## Crystals of three elements: Poisson's ratio, volume per atom and Young's modulus

The table listed the Poisson's ratio, volume per atom and Young's modulus of 14 crystals of three elements, calculated with PET-OMat-S in UPET.

```
crystal           Poisson's ratio  volume per atom (Å³)  Young's modulus (GPa)
Hf2NbC3 (Immm)               0.21                12.111                    430
Al2MoO6 (P-31m)              0.22                 9.547                    387
Ta3Si5Ge (Cm)                0.23                15.043                    276
AlGa4As5 (Cm)                0.24                23.765                     96
TaNb3P4 (Pmm2)               0.24                16.137                    299
Fe3RuC4 (R3)                 0.26                 8.871                    292
MnCrP2 (P-3m1)               0.26                12.451                    218
HfTa2N3 (P-6m2)              0.29                11.301                    362
Co2WMo (Cmmm)                0.31                13.039                    292
AgPO3 (R-3)                  0.32                10.958                    127
Li3ZnAg4 (Im-3m)             0.37                15.860                     43
In2CuAu (P-3m1)              0.40                21.299                     39
NiPdS2 (Pmm2)                0.41                17.538                     55
Rh4PbAs (R-3m)               0.42                17.845                     76
```

No crystal in the table exceeded Rh4PbAs in Poisson's ratio, which came to 0.42, and none fell below Hf2NbC3, at 0.21. The table showed a tendency for crystals of higher Poisson's ratio to have a lower Young's modulus. Not every crystal followed this tendency. Co2WMo, with a Poisson's ratio of 0.31, had a higher Poisson's ratio than AlGa4As5 (0.24), yet its Young's modulus of 292 GPa was higher than the 96 GPa of AlGa4As5.